**Calculated maximum atomic spin moments for crystals that contain iridium**

We ran vdW-DF-cx calculations in SIESTA for 9 crystals that contain iridium, and the table shows the resulting maximum atomic spin moments. We started from structures that had been relaxed with PBEsol. Unlike the other columns, the mean atomic mass is worked out from the formula alone.

| crystal | mean atomic mass (u) | max. spin moment of an atom (μB) |
|---|---|---|
| AgIr (P4/mmm) | 150.05 | 0.20 |
| CoIr (P-3m1) | 125.58 | 1.63 |
| CoIr (R-3m) | 125.58 | 1.20 |
| MnIr (C2/m) | 123.58 | 2.57 |
| MnCoIr (Imma) | 102.03 | 3.60 |
| Co3Ir (P4/mmm) | 92.25 | 1.59 |
| Co3Ir (R-3m) | 92.25 | 1.64 |
| Co6Ir (Cmcm) | 77.97 | 1.66 |
| Al2FeIr (Heusler) | 75.51 | 0.20 |

The maximum atomic spin moment does not follow the mean atomic mass in any obvious pattern within this set. For CoIr (R-3m) and MnIr the mean atomic mass is almost the same (125.58 u versus 123.58 u), yet the maximum atomic spin moment of CoIr (R-3m) is 1.20 μB and that of MnIr is 2.57 μB.